### A comparison of Poisson's ratio, bulk modulus and elastic constant C33 across crystals of space group P4/nmm

This table collects calculated Poisson's ratio, bulk modulus and elastic constant C33 for 6 crystals of space group P4/nmm. The calculations were carried out in SevenNet 0.13.0 with SevenNet-0.

```
crystal,Poisson's ratio,bulk modulus (GPa),C33 (GPa)
NdHS,0.2986,90.1,104
ThSbTe,0.3557,63.9,98
ThSbS,0.3570,87.2,135
ThSbSe,0.3609,72.2,107
PrAl2Ag2,0.4080,71.9,84
MnAlSi,0.4195,133.4,294
```

The bulk modulus ranges from 63.9 GPa for ThSbTe up to 133.4 GPa for MnAlSi. On the whole, crystals with a higher bulk modulus also have a higher elastic constant C33, although the pattern is not perfect. One exception concerns NdHS and ThSbS. The bulk modulus is higher for NdHS (90.1 GPa) than for ThSbS (87.2 GPa), while the elastic constant C33 of NdHS, at 104 GPa, is lower than that of ThSbS, at 135 GPa.